Using UPET 0.3.1 with PET-MAD-S 1.6, I obtained the shear modulus, longitudinal speed of sound and density of 14 crystals of space group I-4m2, listed in the table below.

```
crystal,shear modulus (GPa),longitudinal speed of sound (km/s),density (g/cm³)
Ga2InB2N5,125.29,8.148,6.001
TiSi4C5,121.78,10.397,3.362
InSi2SbO8,98.49,7.848,5.442
Hf3W2C5,67.25,5.062,11.032
AlGa2P3,48.41,6.372,3.530
Ga2InAs3,34.62,4.434,5.381
MgZn4S5,30.76,5.546,3.675
AlGa4Sb5,27.53,4.048,5.231
AlGa2Sb3,27.48,4.130,5.053
In5As4P,24.82,4.090,5.392
In3SbAs2,23.31,3.831,5.593
MgCd4Se5,16.15,3.692,5.099
Mg3Hg2Te5,11.32,3.101,5.362
KAlF4,11.09,4.010,2.575
```

I obtain the highest shear modulus for Ga2InB2N5, with 125.29 GPa, and the lowest for KAlF4, with 11.09 GPa. In general, the shear modulus is higher where the longitudinal speed of sound is higher, though not in every case. This does not hold for KAlF4 and MgCd4Se5. Although the longitudinal speed of sound of KAlF4 is higher (4.010 km/s compared with 3.692 km/s), its shear modulus of 11.09 GPa is lower than the 16.15 GPa of MgCd4Se5. Separating the 3 crystals that contain magnesium from the rest gives mean shear moduli of 19.41 GPa and 55.46 GPa, respectively.